## Band gaps for a set of crystals of space group P1

For 9 crystals of space group P1, the band gaps below were calculated with HSE06 in the unnamed code. Structures: relaxed with PBEsol before the calculations reported here. Unlike the other columns, the mean atomic mass comes from the formula, not from the calculations.

| crystal | band gap (eV) | mean atomic mass (u) |
|---|---|---|
| LuScSiGeO7 | 6.415 | 39 |
| LaYSiGeO7 | 6.132 | 40 |
| ScAl3Ga4O12 | 5.012 | 30 |
| SiGeSnO6 | 4.823 | 35 |
| Ge2SeS3 | 3.004 | 53 |
| Ge2Se3S | 2.576 | 69 |
| Al2GaInS5O | 2.500 | 41 |
| MgZnSn6O8 | 1.575 | 58 |
| Ga2InSb3As2P4 | 0.000 | 74 |

Crystals with a higher mean atomic mass mostly have a smaller band gap. LuScSiGeO7 breaks this tendency: its mean atomic mass is higher than that of ScAl3Ga4O12 (39 u against 30 u), yet its band gap is larger (6.415 eV against 5.012 eV).